# Results for crystals of two elements: band gaps

Quantum ESPRESSO 7.5 was used with WC to calculate the band gaps of 6 crystals of two elements. The table gives the results. The crystal structures were relaxed beforehand with LDA. Unlike the other columns, the mean atomic mass is fixed by the formula. It was not calculated.

| crystal | structure | mean atomic mass (u) | band gap (eV) |
|---|---|---|---|
| SiO2 | Cc | 20.0 | 5.820 |
| Si3N4 | P31c | 20.0 | 4.575 |
| SrH2 | rutile | 29.9 | 2.177 |
| HgH2 | rutile | 67.5 | 1.121 |
| CoGe2 | Cmmm | 68.1 | 0.000 |
| CuH2 | rutile | 21.9 | 0.000 |

Of the crystals listed, 3 contain hydrogen. Their band gap averages 1.099 eV, against 3.465 eV for the others. The band gap tends to fall as the mean atomic mass rises. It is mostly smaller where the mean atomic mass is higher. HgH2 is an exception. Its mean atomic mass is higher than that of CuH2, 67.5 u against 21.9 u. Yet its band gap is larger, 1.121 eV against 0.000 eV.